**Calculated density, Fermi velocity and lattice parameter a of crystals with the Heusler structure**

Listed here are 11 crystals with the Heusler structure together with their density, Fermi velocity and lattice parameter a, as calculated in VASP at the PBEsol level.

```
crystal	density (g/cm³)	mean Fermi velocity (×10⁵ m/s)	a (Å)
CuHgPt2	17.6	7.8	6.268
HfInAu2	15.3	8.0	6.686
CuAu2Bi	14.7	8.2	6.707
YbInAu2	14.2	9.9	6.829
CuPd2Sn	10.8	9.0	6.232
Y2NiIr	9.4	5.9	6.726
ScZn2Ru	7.7	3.4	6.195
La2MgTl	7.1	2.4	7.812
MgZnNi2	7.0	4.6	5.825
Be2CoNi	6.6	5.0	5.140
Ti2AlMo	5.8	3.2	6.287
```

On the whole, the density tends to be higher where the Fermi velocity is higher. Compare YbInAu2 and CuHgPt2: the Fermi velocity is higher for YbInAu2 (9.9 ×10⁵ m/s as opposed to 7.8 ×10⁵ m/s), yet the density of YbInAu2 is lower, at 14.2 g/cm³ against 17.6 g/cm³. Among the 3 crystals that contain gold, the Fermi velocity averages 8.7 ×10⁵ m/s. Among the remaining crystals it averages 5.2 ×10⁵ m/s. In terms of Fermi velocity, YbInAu2 comes top with 9.9 ×10⁵ m/s and La2MgTl bottom with 2.4 ×10⁵ m/s.